### Computed values of density of states near the Fermi level, substitution energy, maximum atomic spin moment and distance to the site's neighbours, zinc-doped crystals

We ran r2SCAN calculations in the unnamed code for 6 zinc-doped crystals. The table gives the resulting density of states near the Fermi level, substitution energy, maximum atomic spin moment and distance to the site's neighbours for each of them.

| crystal | crystal structure | defect | DOS within 0.4 eV of the Fermi level (states/eV per atom) | substitution energy (eV) | max. spin moment of an atom (μB) | mean distance to neighbours (Å) |
|---|---|---|---|---|---|---|
| Cu4O3 | I4_1/amd | Zn-doped, cell of 28 atoms | 0.134 | -1.22 | 0.6 | 1.9919 |
| CoSi | CsCl type | Zn-doped, cell of 32 atoms | 0.537 | 3.48 | 0.9 | 2.4772 |
| FeNi3 | Cu3Au type | Zn-doped, cell of 32 atoms | 0.564 | -0.11 | 3.2 | 2.5078 |
| In4Co7Au | P2/m | Zn-doped, cell of 24 atoms | 0.645 | -0.55 | 2.2 | 2.7637 |
| GaFe3 | Fm-3m | Zn-doped, cell of 32 atoms | 0.732 | 0.43 | 2.8 | 2.4937 |
| FeIr4 | I4/m | Zn-doped, cell of 30 atoms | 0.759 | 0.10 | 3.2 | 2.7163 |

On the whole, a larger maximum atomic spin moment tends to come with a higher density of states near the Fermi level. This does not hold for Zn-doped FeNi3 and Zn-doped GaFe3. The maximum atomic spin moment of Zn-doped FeNi3 is larger (3.2 μB against 2.8 μB), but its density of states near the Fermi level of 0.564 states/eV per atom is lower than the 0.732 states/eV per atom of Zn-doped GaFe3.

The defect energies are for neutral defects, with atoms exchanged with the pure elements.